This table holds 10 crystals that contain arsenic. Its columns give the effective hole mass, mean nearest-neighbour distance and minimum direct gap. All values came from PBE calculations in VASP.

| crystal | structure | hole mass (mₑ) | mean nearest-neighbour distance (Å) | minimum direct gap (eV) |
|---|---|---|---|---|
| Al4SbAs3 | R3m | 0.25 | 2.50 | 0.61 |
| CaZn2As2 | P-3m1 | 0.14 | 2.64 | 0.37 |
| AlGa2As3 | P6_3mc | 0.11 | 2.48 | 0.51 |
| Al2In3As2P3 | R3m | 0.15 | 2.50 | 0.50 |
| Al4Ga4As3P5 | Cm | 0.23 | 2.40 | 1.31 |
| MgSiAs2 | I-42d | 0.21 | 2.45 | 1.26 |
| Al5Sb2As3 | R3m | 0.20 | 2.53 | 0.48 |
| GaB2As3 | Imm2 | 0.20 | 2.15 | 0.81 |
| Al7Sb3As4 | R3m | 0.25 | 2.54 | 0.47 |
| Ga7AsP6 | R3m | 0.22 | 2.39 | 1.15 |

The mean nearest-neighbour distance was largest for CaZn2As2 (2.64 Å) and smallest for GaB2As3 (2.15 Å). Minimum direct gap and mean nearest-neighbour distance tended to move in opposite directions. A larger minimum direct gap usually came with a smaller mean nearest-neighbour distance. The tendency failed for Al4Ga4As3P5 and GaB2As3. Al4Ga4As3P5 had a larger minimum direct gap (1.31 eV against 0.81 eV). But its mean nearest-neighbour distance of 2.40 Å was larger than the 2.15 Å of GaB2As3.